Crystals of space group Cm: densities of states near the Fermi level

The densities of states near the Fermi level shown here for 7 crystals of space group Cm were not measured but calculated, with PBEsol as implemented in FLEUR. Before these calculations, the structures were relaxed with PBE. The mean atomic mass required no calculation of the crystal and was obtained from the formula alone.

```
crystal    DOS within 0.2 eV of the Fermi level (states/eV per atom)  mean atomic mass (u)
Ni3Cu2Sn2                                                      0.629                 77.23
InNi3Sn3                                                       0.507                 92.43
Ni3Sn3Bi                                                       0.495                105.88
Ni3Sn3Sb                                                       0.455                 93.42
GaInSb2                                                        0.417                107.02
Ta3WC2N2                                                       0.389                 97.34
Zr3HfC2N2                                                      0.258                 63.02
```

- No clear relation between the density of states near the Fermi level and the mean atomic mass was evident in this table.
- A mean density of states near the Fermi level of 0.521 states/eV per atom was found for the 4 crystals that contain tin, and one of 0.355 states/eV per atom for the rest.
- The density of states near the Fermi level ranged from 0.258 states/eV per atom for Zr3HfC2N2 to 0.629 states/eV per atom for Ni3Cu2Sn2.